### Calculated density of states near the Fermi level, mean nearest-neighbour distance and density of crystals that contain molybdenum

For 18 crystals that contain molybdenum, the table gives density of states near the Fermi level, mean nearest-neighbour distance and density. The values come from PBEsol calculations run in SIESTA. The column of mean atomic mass is taken from the formulas alone.

```
crystal            mean atomic mass (u)  DOS within 0.2 eV of the Fermi level (states/eV per atom)  mean nearest-neighbour distance (Å)  density (g/cm³)
ZrTaMoSi6 (P2)                       60                                                       0.29                                2.560              6.8
Al5CuWMo (P4/mmm)                    60                                                       0.12                                2.658              6.9
MoSnS4 (Cmmm)                        57                                                       0.53                                2.407              4.5
MoAs2 (C2/m)                         82                                                       0.37                                2.556              8.0
MoN (P6_3/mmc)                       55                                                       0.38                                2.152              9.2
TaWMo (Fmm2)                        154                                                       0.47                                2.719             15.7
TiNb2MoN4 (P3m1)                     48                                                       0.38                                2.168              7.8
TaMoN2 (P-3m1)                       76                                                       0.39                                2.189             12.4
Al3Mo4 (P6/mmm)                      66                                                       0.58                                2.557              7.4
Ti2RuMo (P4/mmm)                     73                                                       0.74                                2.669              8.2
Al2Mo (P6/mmm)                       50                                                       0.55                                2.588              5.5
Nb2Mo2CN3 (P2/m)                     54                                                       0.27                                2.168              8.7
NbMo (CsCl type)                     94                                                       0.56                                2.772              9.6
NiMo2 (fluorite)                     84                                                       1.27                                2.466              9.0
W5Mo2 (I4/mmm)                      159                                                       0.51                                2.730             16.8
WMoO5 (I4mm)                         51                                                       0.38                                1.868              4.8
MoC (rock salt)                      54                                                       0.62                                2.171              8.8
TiTaNbMo3 (Cmm2)                    102                                                       0.93                                2.712             10.5
```

As a rule, the entries with a larger mean nearest-neighbour distance are also those with a higher mean atomic mass. The trend does not hold for Al2Mo and TaMoN2. Although the mean nearest-neighbour distance of Al2Mo is larger (2.588 Å versus 2.189 Å), its mean atomic mass is lower (50 u versus 76 u). Likewise, Al5CuWMo has a larger mean nearest-neighbour distance than NiMo2, 2.658 Å compared with 2.466 Å, while its mean atomic mass is lower, with 60 u for Al5CuWMo and 84 u for NiMo2. Mean nearest-neighbour distance ranges from 1.868 Å for WMoO5 up to 2.772 Å for NbMo.